Exercise: electronic permittivity, longitudinal speed of sound and shear modulus for a set of crystals that contain antimony

Here 7 crystals that contain antimony are set out with their electronic permittivity, longitudinal speed of sound and shear modulus. None of these figures is measured: each was computed with PBEsol in VASP. Calculations of this sort leave open whether all of these crystals can be made. Some of them exist only on paper.

| crystal | structure | electronic relative permittivity | longitudinal speed of sound (km/s) | shear modulus (GPa) |
|---|---|---|---|---|
| Ca2SbI | R-3m | 7.25 | 3.46 | 15.9 |
| Rb2NbSbO6 | Fm-3m | 5.17 | 7.41 | 122.5 |
| CsRbAgSbCl6 | F-43m | 4.79 | 3.45 | 10.3 |
| Li2TaSbO6 | R3 | 4.63 | 6.57 | 104.8 |
| SrBiSbO6 | P312 | 4.01 | 4.80 | 41.5 |
| BSbO4 | I-4 | 3.52 | 3.89 | 20.6 |
| BaSb2O6 | P-31m | 3.49 | 5.16 | 41.6 |

No crystal in the table exceeds the shear modulus of Rb2NbSbO6, which is 122.5 GPa, and none falls below that of CsRbAgSbCl6, which is 10.3 GPa. Without a single exception, each crystal occupies the same position whether the table is ordered by longitudinal speed of sound or by shear modulus.